## Crystals that contain iron and their calculated maximum atomic spin moment and mean nearest-neighbour distance

Each of the 12 crystals that contain iron in the table was calculated with PBEsol using VASP, and the columns give their maximum atomic spin moment and mean nearest-neighbour distance.

| crystal | max. spin moment of an atom (μB) | mean nearest-neighbour distance (Å) |
|---|---|---|
| FeCN2 (P-6m2) | 3.272 | 1.4539 |
| ScAlFe4N2 (P-6m2) | 0.690 | 2.1030 |
| FeCoNi2 (F-43m) | 2.628 | 2.4029 |
| AlFe7 (I4/mmm) | 2.226 | 2.4091 |
| Fe3Ni7PdPt (Pmmm) | 2.932 | 2.4728 |
| ZnFe (CsCl type) | 2.013 | 2.4910 |
| Fe2Co3Pd3 (P4mm) | 2.952 | 2.5054 |
| FeTe (P6_3/mmc) | 2.197 | 2.5236 |
| Fe2CoPt (P4/mmm) | 2.578 | 2.5482 |
| Fe3Pd (Cu3Au type) | 2.626 | 2.5917 |
| Fe3Pd4Pt (P4/mmm) | 3.042 | 2.6641 |
| LiFeAgTe2 (C2/m) | 2.855 | 2.6769 |

Of the crystals listed, LiFeAgTe2 has the largest mean nearest-neighbour distance, 2.6769 Å, and FeCN2 the smallest, 1.4539 Å. The mean nearest-neighbour distance does not follow the maximum atomic spin moment in any recognisable way here.